Table of distance to the site's neighbours and change in volume per atom for point defects in crystals that contain carbon

This table covers 12 point defects in crystals that contain carbon. Their distance to the site's neighbours and change in volume per atom were obtained from calculations with r2SCAN in VASP.

\begin{tabular}{lrrrr}
\hline
crystal & crystal structure & defect & mean distance to neighbours (Å) & change in volume (\%) \\
\hline
MoSiC2 & P3m1 & B-doped, cell of 32 atoms & 1.77 & -1.89 \\
MoSi7C8 & R3m & 12.5\% N & 1.90 & -1.05 \\
Nb2AlC & P6\_3/mmc & W-doped, cell of 32 atoms & 2.14 & -0.64 \\
TiMoCN & P3m1 & V-doped, cell of 36 atoms & 2.16 & -0.32 \\
VC & rock salt & Zr-doped, cell of 32 atoms & 2.18 & 3.02 \\
ZrTa2C3 & P-3m1 & Ti-doped, cell of 24 atoms & 2.26 & -1.69 \\
ZrTa4C5 & R-3m & Nb-doped, cell of 40 atoms & 2.28 & -0.70 \\
Re2C & P6\_3/mmc & 6.25\% Ag & 2.31 & 1.04 \\
TiTaCN & R3m & 25\% P & 2.39 & 6.95 \\
Si7C & P-4m2 & Mg-doped, cell of 32 atoms & 2.55 & 1.21 \\
Ta3NbC3 & R3m & 16.7\% Sn & 2.77 & 7.75 \\
Ca2Y2As2C & P-6m2 & 25\% Se & 3.03 & 0.06 \\
\hline
\end{tabular}

On the whole, the distance to the site's neighbours increases with the change in volume per atom, though the trend admits exceptions. Take W-doped Nb2AlC and Ti-doped ZrTa2C3. The change in volume per atom of W-doped Nb2AlC is larger, -0.64 % against -1.69 %, but its distance to the site's neighbours, 2.14 Å, is smaller than that of Ti-doped ZrTa2C3, 2.26 Å.

Another counterexample is Zr-doped VC, whose change in volume per atom is larger than that of Ca2Y2As2C with 25% Se (3.02 % against 0.06 %), while its distance to the site's neighbours, at 2.18 Å, is smaller than the 3.03 Å of Ca2Y2As2C with 25% Se. The change in volume per atom ranges from -1.89 % for B-doped MoSiC2 to 7.75 % for Ta3NbC3 with 16.7% Sn.